### Computed minimum optical phonon frequency, bulk modulus, elastic constant C33 and density of states near the Fermi level across crystals of space group I4/mmm

Here we collect 16 crystals of space group I4/mmm and their minimum optical phonon frequency, bulk modulus, elastic constant C33 and density of states near the Fermi level. Every value was calculated with PBEsol, using Quantum ESPRESSO 7.5.

```
crystal   min. optical phonon at Γ (cm⁻¹)  bulk modulus (GPa)  C33 (GPa)  DOS within 0.2 eV of the Fermi level (states/eV per atom)
HfTi2N3                               163              285.43        577                                                       0.36
Hf2TiN3                               125              283.53        576                                                       0.33
HfTi2C3                               180              256.54        551                                                       0.14
LaC2                                  289              102.35        380                                                       0.32
ScAu2                                  99              139.95        258                                                       0.35
InAu2                                  86              117.37        241                                                       0.32
ZrV2Co2                               132              173.83        238                                                       0.81
AuPdSn                                 54              129.71        230                                                       0.45
YAu2                                   80              115.74        225                                                       0.36
YRu2Ge2                               113              148.35        222                                                       0.56
LaRu2Si2                              124              136.77        181                                                       0.43
YAg2                                  110               88.71        153                                                       0.41
CaFe2As2                              156              105.20        131                                                       0.49
BaZn2Si2                               75               71.37        126                                                       0.19
SrCd2Si2                               40               61.41         92                                                       0.30
RbO2                                  146               25.50         81                                                       1.83
```

On the whole, the elastic constant C33 and the bulk modulus go up together: a higher elastic constant C33 tends to come with a higher bulk modulus. LaC2 and YRu2Ge2 do not follow this. The elastic constant C33 of LaC2 is higher (380 GPa versus 222 GPa), but its bulk modulus of 102.35 GPa is lower than the 148.35 GPa of YRu2Ge2. The elastic constant C33 ranges from 81 GPa for RbO2 up to 577 GPa for HfTi2N3.